The following table summarizes calculated densities of states near the Fermi level for 11 crystals that contain molybdenum. The calculations employed PBEsol as implemented in FLEUR. The crystal structures entering these calculations had been optimized with r2SCAN. The mean atomic mass requires no calculation and is obtained from the chemical formula.

| crystal | structure | mean atomic mass (u) | DOS within 0.2 eV of the Fermi level (states/eV per atom) |
|---|---|---|---|
| WMoSb2P2 | Cm | 97.5 | 0.224 |
| ZrMo3CN3 | P3m1 | 54.1 | 0.385 |
| TiVIrMo | F-43m | 96.7 | 0.389 |
| W2Mo | Fmmm | 154.5 | 0.499 |
| W3Mo2 | C2/m | 148.7 | 0.529 |
| Mo3Ge | Pm-3n | 90.1 | 0.530 |
| HfNbMo2N4 | P4/mmm | 64.9 | 0.606 |
| NbAl3Mo4 | P4/mmm | 69.7 | 0.650 |
| GaMo | P2_13 | 82.8 | 0.720 |
| TaMo | R-3m | 138.4 | 0.773 |
| Ti2RuMo | Heusler | 73.2 | 0.968 |

A comparison of the mean atomic mass with the density of states near the Fermi level yields no discernible pattern across this set. Averaged over the 3 crystals that contain tungsten, the density of states near the Fermi level is 0.417 states/eV per atom. The other crystals average 0.628 states/eV per atom.